# Crystals that contain oxygen and their static permittivity, transverse speed of sound and Young's modulus

The calculations used PBEsol in VASP and cover 8 crystals that contain oxygen. For each, the table gives the static permittivity, transverse speed of sound and Young's modulus.

```
crystal,structure,static relative permittivity,transverse speed of sound (km/s),Young's modulus (GPa)
SnSiO4,P2_1,8.55,2.5,56.5
Mg4SiSnO8,P3m1,10.77,3.2,107.3
YScV2O8,I-4,21.33,3.5,149.1
LaY2AlO6,R3,23.00,3.4,177.6
LuYO3,R3c,15.22,3.1,185.9
Sc2AlBiO6,R3,26.46,3.6,199.7
ZrSiO4,I4_1/a,15.70,4.6,286.8
TiSi2GeO8,P-1,35.48,5.7,387.5
```

TiSi2GeO8 shows the highest static permittivity, 35.48. At the other end, SnSiO4 has the lowest static permittivity, 8.55. On the whole, the transverse speed of sound and the static permittivity rise together, with a higher transverse speed of sound mostly matching a higher static permittivity. The tendency does not hold for ZrSiO4 and LaY2AlO6. Although ZrSiO4 has a higher transverse speed of sound, 4.6 km/s compared with 3.4 km/s, its static permittivity of 15.70 is lower than the 23.00 of LaY2AlO6.